For 7 crystals that contain titanium, the volume per atom and density were calculated with r2SCAN in VASP 6.6.1. The results are given in the following table. It should be kept in mind that the mean atomic mass follows from the composition and was not calculated.

| crystal | structure | volume per atom (Å³) | density (g/cm³) | mean atomic mass (u) |
|---|---|---|---|---|
| Ti2C | Fd-3m | 13.4 | 4.46 | 36 |
| TiO3 | Cu3Au type | 8.1 | 4.92 | 24 |
| CsTi3 | P6_3/mmc | 39.6 | 2.90 | 69 |
| Ti3Se4 | P6_3/m | 21.7 | 5.03 | 66 |
| TiCO3 | R-3c | 9.3 | 3.85 | 22 |
| Ti3Si | Fm-3m | 15.4 | 4.64 | 43 |
| TiTe2 | fluorite | 27.2 | 6.16 | 101 |

In general, crystals with a higher mean atomic mass also have a larger volume per atom, although the relation is not strict. This does not hold for TiO3 and TiCO3. The mean atomic mass is 24 u for TiO3 and 22 u for TiCO3, whereas the volume per atom is 8.1 Å³ for TiO3 and 9.3 Å³ for TiCO3, so that the volume per atom of TiO3 is smaller.